A table of distance to the site's neighbours and change in volume per atom for point defects in crystals that contain oxygen

Using the chgnet package with CHGNet 0.3.0, I calculated the distance to the site's neighbours and change in volume per atom of 8 point defects in crystals that contain oxygen, and these are the values.

```
crystal    crystal structure                                        defect  mean distance to neighbours (Å)  change in volume (%)
SrCeO3                  P3m1                    Ba-doped, cell of 30 atoms                             2.77                   1.9
TaInO4                  P2/c                                       6.25% P                             2.48                   5.1
SiO2                  rutile                                        25% Na                             2.28                  28.9
Li5TaO5                 C2/m                                         10% F                             2.16                   1.3
MgGeO3                  C2/c                                      12.5% Li                             2.15                   0.0
MgZnO2                 P-6m2                    Cu-doped, cell of 32 atoms                             2.10                  −0.1
RuWO4                   Cmmm  25% N, −2% biaxial strain in the (010) plane                             1.92                  −0.3
ScZn3AlO6                R3m                    Ga-doped, cell of 44 atoms                             1.89                   0.0
```

At the top of the range in change in volume per atom is SiO2 with 25% Na with 28.9 %, at the bottom RuWO4 with 25% N with −0.3 %. Broadly, the distance to the site's neighbours rises with the change in volume per atom across the table, though not in every case. An exception to this tendency: SiO2 with 25% Na has a change in volume per atom of 28.9 %, above the 1.9 % of Ba-doped SrCeO3, but its distance to the site's neighbours (2.28 Å) is smaller than that of Ba-doped SrCeO3 (2.77 Å).